Crystals of four elements and their net spin moments per atom

Calculations with r2SCAN, carried out in VASP, yielded the net spin moments per atom of the 9 crystals of four elements shown in the table. Prior to these calculations, the structures were relaxed with PBE+U. No calculation is involved in the mean atomic mass, which is given by the formula of each crystal.

```
crystal               mean atomic mass (u)  net moment per atom (μB)
CsMn2P6O18 (P-1)                     26.54                     0.333
Sr2MnAlO5 (Ima2)                     37.46                     0.444
LiFeRhO4 (Imma)                      32.81                     0.571
CsKCrF6 (P6_3mc)                     37.55                     0.222
LiMnCoO3 (P-1)                       28.13                     0.000
MnPdBO4 (Pnma)                       33.74                     0.571
Na2MgCoF6 (P4/mmm)                   24.32                     0.000
CrAgAs2O7 (C2)                       38.34                     0.273
Zn4GaCoO7 (P6_3/mmc)                 38.63                     0.308
```

The mean atomic mass shows no clear dependence on the net spin moment per atom among these crystals. Crystals that contain cobalt, 3 in number, average 0.103 μB in net spin moment per atom, while the remaining crystals average 0.402 μB.